**Calculated electron affinity, ionisation energy and band gap for films that contain aluminium**

We calculated the electron affinity, ionisation energy and band gap of 7 films that contain aluminium with HSE06@PBE, using GPAW 26.7.0, and collect the values below. Before these calculations, all structures were relaxed with a different method, PBEsol.

```
crystal         crystal structure    film  electron affinity (eV)  ionisation energy (eV)  band gap (eV)
Al2SiO5(001)                 Cmcm   9.1 Å                     2.2                     9.3           7.11
GaAlN2(11-20)                P3m1   9.4 Å                     3.1                     6.7           3.62
Al2GaN3(11-20)               P3m1   6.2 Å                     3.2                     6.6           3.42
AlGaInN3(010)                  Cm   8.1 Å                     4.0                     6.3           2.26
GaAlP2(11-20)                P3m1   7.7 Å                     3.6                     6.2           2.51
AlIn2N3(010)                 Imm2  15.2 Å                     4.3                     5.9           1.58
Y2AlGaN4(010)                  Cm   7.0 Å                     1.8                     4.4           2.57
```

In most pairs of crystals, the one with the larger electron affinity has the smaller band gap. Compare GaAlN2(11-20) and Y2AlGaN4(010): the electron affinity is 3.1 eV for GaAlN2(11-20) and 1.8 eV for Y2AlGaN4(010), while the band gap is 3.62 eV and 2.57 eV. Against the tendency, the band gap of GaAlN2(11-20) is larger. The electron affinity spans from 1.8 eV for Y2AlGaN4(010) to 4.3 eV for AlIn2N3(010).